This table lists 14 silicon vacancies in crystals that contain silicon. For each one it gives the maximum shift of a host atom and defect formation energy. All values were calculated with PET-OMat-S in UPET.

```
crystal      crystal structure                                                     defect  max. shift of a host atom (Å)  defect formation energy (eV)
Zr3Si3N8                    R3                               Si vacancy, cell of 27 atoms                           0.91                           6.3
Ta2Si3C5                   R3m                 Si vacancy (site 1 of 3), cell of 39 atoms                           0.26                           4.2
HfPtSi            half-Heusler                               Si vacancy, cell of 23 atoms                           0.07                           3.3
Si3Ge7                     R3m                 Si vacancy (site 1 of 3), cell of 29 atoms                           0.44                           2.8
VWMo2Si8                 I-4m2  Si vacancy (next to 3 Mo, 5 Si and 2 W), cell of 23 atoms                           0.12                           2.7
W2MoSi5Ge                   Cm  Si vacancy (next to 1 Mo, 5 Si and 4 W), cell of 26 atoms                           0.11                           2.3
Cs3La3Si2I4                 Cc                 Si vacancy (site 1 of 2), cell of 23 atoms                           0.36                           2.0
Si5Ge3Sn2                   Cm                 Si vacancy (site 1 of 5), cell of 29 atoms                           2.06                           1.9
SiSn               zinc blende                               Si vacancy, cell of 31 atoms                           0.28                           1.8
MoSiGe                    I4mm                               Si vacancy, cell of 26 atoms                           0.16                           1.8
MnSi                     P2_13                               Si vacancy, cell of 31 atoms                           0.05                           1.7
SiAs2                     Pa-3                               Si vacancy, cell of 23 atoms                           0.08                           1.7
W2MoSi4Ge2                  Cm        Si vacancy (next to 5 Ge and 5 W), cell of 26 atoms                           0.18                           1.6
Si4Ge3Sn                  P3m1       Si vacancy (next to 1 Ge and 3 Sn), cell of 31 atoms                           0.28                           1.0
```

Compare the maximum shift of a host atom with the defect formation energy. There's no clear pattern in this table.